## Calculated formation energy and mean nearest-neighbour distance of crystals that contain iridium

The following values of formation energy and mean nearest-neighbour distance were computed for 9 crystals that contain iridium. All calculations were performed with PET-MAD-S 1.6 in UPET 0.3.1.

| crystal | structure | formation energy (eV/atom) | mean nearest-neighbour distance (Å) |
|---|---|---|---|
| NaYAg5Ir5 | Cmm2 | 0.1498 | 2.67 |
| IrRu | R-3m | −0.0057 | 2.70 |
| IrRu | P-3m1 | −0.0299 | 2.65 |
| CuIrGe2 | Pnnm | −0.1885 | 2.52 |
| Ir2RuW | Pmm2 | −0.2457 | 2.70 |
| GaIr | Pnma | −0.3549 | 2.51 |
| PtIrGe2 | Pmc2_1 | −0.4219 | 2.47 |
| HfIrSi2 | Pmn2_1 | −0.6862 | 2.55 |
| ThLaIr6B4 | P6/mmm | −0.7264 | 2.40 |

On the whole, a higher formation energy is accompanied by a larger mean nearest-neighbour distance, though some exceptions occur. If IrRu (P-3m1) is compared with Ir2RuW, the tendency is seen to be reversed. The formation energy of IrRu (P-3m1) (−0.0299 eV/atom) is higher than that of Ir2RuW (−0.2457 eV/atom), whereas its mean nearest-neighbour distance (2.65 Å) is smaller than that of Ir2RuW (2.70 Å).